The table below holds calculated values of maximum shift of a host atom, outward shift of the neighbours and density of states near the Fermi level for 12 ruthenium vacancies. All of them come from PBE runs in VASP 6.6.1.

```
crystal   crystal structure                                      defect  max. shift of a host atom (Å)  mean outward shift of neighbours (Å)  DOS within 0.4 eV of the Fermi level (states/eV per atom)
AlRu              CsCl type                Ru vacancy, cell of 31 atoms                           0.01                                  0.01                                                      0.740
NbRu3            Cu3Au type                Ru vacancy, cell of 31 atoms                           0.04                                 −0.02                                                      1.122
Al2NiRu              P4/mmm                Ru vacancy, cell of 31 atoms                           0.05                                 −0.02                                                      0.426
TiRu              CsCl type                Ru vacancy, cell of 31 atoms                           0.06                                 −0.06                                                      0.388
TaRuN                P4/nmm                Ru vacancy, cell of 23 atoms                           0.08                                 −0.03                                                      0.585
TaNb2Ru9             P4/mmm  Ru vacancy (site 3 of 4), cell of 23 atoms                           0.08                                 −0.04                                                      1.162
LaRu2Si2             I4/mmm                Ru vacancy, cell of 24 atoms                           0.12                                 −0.10                                                      0.570
ScRu2              P6_3/mmc  Ru vacancy (site 1 of 2), cell of 35 atoms                           0.13                                 −0.07                                                      1.042
TiRuO4              P-42_1m                Ru vacancy, cell of 23 atoms                           0.22                                  0.14                                                      0.523
RuWN2                  P3m1                Ru vacancy, cell of 35 atoms                           0.23                                  0.21                                                      0.553
ZnRuB4                 Pmm2                Ru vacancy, cell of 23 atoms                           0.24                                 −0.03                                                      0.355
NbRu3O8                Cmmm  Ru vacancy (site 1 of 2), cell of 23 atoms                           0.30                                  0.17                                                      0.565
```

The outward shift of the neighbours ranges from −0.10 Å for the Ru vacancy in LaRu2Si2 to 0.21 Å for the Ru vacancy in RuWN2. The maximum shift of a host atom and the outward shift of the neighbours show no clear relation in this table.